**Table of density and minimum optical phonon frequency for crystals of space group P-6m2 that contain bismuth**

We ran PET-OMat-S calculations in UPET for 12 crystals of space group P-6m2 that contain bismuth. The table shows the resulting density and minimum optical phonon frequency.

```
crystal     density (g/cm³)  min. optical phonon at Γ (cm⁻¹)
InAgAu3Bi            13.199                            -28.4
Ni2BiAs               9.756                            111.9
InCu4Bi               9.357                            -51.6
InCu3AgBi             9.309                            -51.3
Cu2BiSb               9.152                             60.9
AgSn2Bi2Sb            8.711                            -52.0
Cu2BiBr               8.203                            -25.7
Sc2TlBi3              8.150                             42.6
K3Au3Bi2              7.397                            -72.4
Ti4GaBiC2             6.832                             63.7
K3Ag3Bi2              5.385                            -65.8
K3In3Bi2              4.626                            -34.6
```

Density and minimum optical phonon frequency seem unrelated in this set of crystals. Neither follows the other in a clear way. Compare InCu3AgBi and Cu2BiSb. The density is nearly equal (9.309 g/cm³ and 9.152 g/cm³). The minimum optical phonon frequency, however, is -51.3 cm⁻¹ and 60.9 cm⁻¹. In this table, imaginary phonon frequencies are listed as negative numbers. A single such frequency is enough to show that the structure is not stable in this form. Whether all of these crystals can be made is not clear from these calculations. Some of them exist only on paper.